A table of outward shift of the neighbours, maximum shift of a host atom and defect formation energy for point defects in crystals that contain mercury

Here we have 16 point defects in crystals that contain mercury, and for each one the table lists the outward shift of the neighbours, maximum shift of a host atom and defect formation energy, all calculated with PBE in the unnamed code.

```
crystal	crystal structure	defect	mean outward shift of neighbours (Å)	max. shift of a host atom (Å)	defect formation energy (eV)
Mg2ZnHgO4	Amm2	Mg vacancy, cell of 31 atoms	0.3	0.5	7.37
Hg2TeSe	P-4m2	Hg-on-Se antisite, cell of 32 atoms	0.3	0.3	1.56
Hg6TeSe5	P3m1	Hg vacancy (site 3 of 6), cell of 35 atoms	-0.1	0.2	1.82
Zn7HgSe2S6	Cm	Zn vacancy (site 5 of 7), cell of 31 atoms	-0.1	0.2	3.34
Hg2AsI	R3m	Hg-on-I antisite, cell of 28 atoms	0.2	0.3	1.75
Mg4ZnHgSe2S4	Cm	Mg vacancy (site 3 of 4), cell of 23 atoms	0.3	0.9	4.16
Hg5Te2S3	R3m	Hg vacancy (site 5 of 5), cell of 29 atoms	-0.4	0.5	1.17
Cs2HgPdI6	I4/mmm	Hg-on-Pd antisite, cell of 40 atoms	0.2	0.2	0.27
Cu2HgSnSe4	I-42m	Sn-on-Se antisite, cell of 32 atoms	0.1	0.5	1.33
Cd4Hg2Se5S	Cm	Cd vacancy (site 3 of 4), cell of 35 atoms	-0.1	0.2	3.16
CdHg2Se3	P3m1	Hg vacancy (site 1 of 2), cell of 23 atoms	-0.2	0.2	2.09
FeHgPt2	P4/mmm	Hg vacancy, cell of 31 atoms	-0.1	0.3	-0.17
Hg2TeS	P-4m2	Hg-on-Te antisite, −0.5% biaxial strain in the (001) plane, cell of 32 atoms	-0.1	0.7	1.01
MgZn3Hg2S6	Cm	S vacancy (site 5 of 6), cell of 23 atoms	-0.1	0.7	1.58
Hg4GeSnSe8	C2	Hg-on-Se antisite (site 2 of 4), cell of 28 atoms	0.3	0.5	1.10
ZnHg2SeS2	P3m1	Se vacancy, cell of 23 atoms	-0.3	0.6	1.26
```

If we look down the defect formation energy column, the Mg vacancy in Mg2ZnHgO4 has the highest defect formation energy, 7.37 eV, while the Hg vacancy in FeHgPt2 has the lowest defect formation energy, −0.17 eV. Sorting these crystals by outward shift of the neighbours tells us nothing clear about their defect formation energy. On average, the 3 crystals that contain magnesium come to a defect formation energy of 4.37 eV, while the remaining crystals average 1.51 eV. Every defect is neutral. Its energy is for atoms exchanged with the pure elements.